## Table of distance to the site's neighbours and change in volume per atom: point defects in crystals that contain barium

The table below lists the distance to the site's neighbours and change in volume per atom of 12 point defects in crystals that contain barium, which I calculated with PBE in VASP.

```
crystal    crystal structure                                             defect  mean distance to neighbours (Å)  change in volume (%)
BaSrTi2O6                R3m                                           16.7% Cl                           2.4271                  12.2
BaReO3      cubic perovskite                                             25% Bi                           2.2416                   9.5
BaTi2As2O             P4/mmm                          P-doped, cell of 24 atoms                           2.2881                   4.0
BaPd2BiSb               Pmm2                                             25% Au                           2.8490                   2.1
BaTiFe2O6                 R3                         Ta-doped, cell of 40 atoms                           2.0202                   1.9
BaSnO3      cubic perovskite                         Sb-doped, cell of 40 atoms                           2.0450                   1.1
BaCd2P2                P-3m1                         Ge-doped, cell of 30 atoms                           2.7405                   0.8
BaCaAl8                 Cmmm                         Cs-doped, cell of 40 atoms                           3.5340                   0.6
Ba2AgSb              Heusler                         Zn-doped, cell of 32 atoms                           3.6694                   0.2
BaGaCu2                 R-3m                                           12.5% Ge                           2.5267                  -0.4
Ba2SrPbO              P4/mmm  16.7% Zr, +3.6% biaxial strain in the (001) plane                           2.0676                  -0.5
Ba2LaRuO6                R-3                         Hf-doped, cell of 40 atoms                           2.1400                  -3.3
```

I get the largest change in volume per atom for BaSrTi2O6 with 16.7% Cl, at 12.2 %, and the smallest change in volume per atom for Hf-doped Ba2LaRuO6, at -3.3 %. Set side by side, the distances to the site's neighbours and changes in volume per atom of these crystals show no clear pattern. Among the entries, 3 crystals contain titanium. Their mean change in volume per atom is 6.0 %, while the others average 1.1 %.